Using MACE-MPA-0 in MACE, we calculate the Debye temperature and elastic constant C33 for each of 19 crystals that contain gallium. The table shows the values.

| crystal | structure | elastic Debye temperature (K) | C33 (GPa) |
|---|---|---|---|
| GaIn5As5P | P3m1 | 227.94 | 100 |
| GaAlAs2 | R3m | 325.92 | 137 |
| YGaN2 | P3m1 | 355.39 | 140 |
| GaB3As4 | P3m1 | 384.12 | 196 |
| Ga2TeS | P4/mmm | 255.80 | 106 |
| GaAuO2 | R-3m | 318.49 | 359 |
| Mg2GaIn3O8 | R-3m | 462.51 | 238 |
| VGaO3 | R3c | 543.50 | 240 |
| TaGaC2 | R3m | 366.38 | 209 |
| MgAlGa3CdS8 | R3m | 337.14 | 141 |
| Ga2PN | P-4m2 | 360.47 | 120 |
| Mn2GaAgTe4 | I-42m | 166.94 | 48 |
| GaNi7P2 | I4/mmm | 451.35 | 249 |
| LiGaSeS | P3m1 | 308.68 | 94 |
| ScGa5N6 | R3 | 565.59 | 287 |
| ZnGaIn3CdO8 | R3m | 389.97 | 213 |
| AlGa4As5 | R3m | 307.22 | 130 |
| Ga3AsP2 | P3m1 | 363.60 | 146 |
| AlGaMo4C2 | P-6m2 | 470.50 | 292 |

We see Debye temperature and elastic constant C33 move together in most rows: a crystal with a higher Debye temperature usually has a higher elastic constant C33. The tendency does not hold for GaB3As4 and GaAuO2. Although GaB3As4 has the higher Debye temperature of the two, 384.12 K against 318.49 K, its elastic constant C33 of 196 GPa is lower than the 359 GPa of GaAuO2.